**Crystals of space group P4mm that contain sulfur compared by lattice parameter a and density**

For 6 crystals of space group P4mm that contain sulfur, the table gives lattice parameter a and density. Everything in it was computed with vdW-DF-cx in SIESTA 5.4.2. Mean atomic mass is just worked out from the formula, so it isn't a computed result like the other columns.

| crystal | a (Å) | mean atomic mass (u) | density (g/cm³) |
|---|---|---|---|
| BeSnS2 | 4.55 | 48 | 4.072 |
| ZnSnS2 | 4.84 | 62 | 4.724 |
| MgSnS2 | 4.94 | 52 | 3.595 |
| CdSnS2 | 5.01 | 74 | 5.248 |
| PbSnS2 | 5.04 | 98 | 6.453 |
| HgSnS2 | 5.10 | 96 | 6.611 |

At the top end for lattice parameter a is HgSnS2 with 5.10 Å. At the bottom is BeSnS2 with 4.55 Å. There is a general tendency for the lattice parameter a to be larger where the mean atomic mass is higher, with some exceptions. ZnSnS2 and MgSnS2 go against it. The mean atomic mass of ZnSnS2 is higher than that of MgSnS2 (62 u and 52 u), but the lattice parameter a of ZnSnS2 is smaller: 4.84 Å compared with 4.94 Å. Look at ZnSnS2 4.84 Å, CdSnS2 5.01 Å, HgSnS2 5.10 Å: one element changes down a group, and the lattice parameter a increases every time.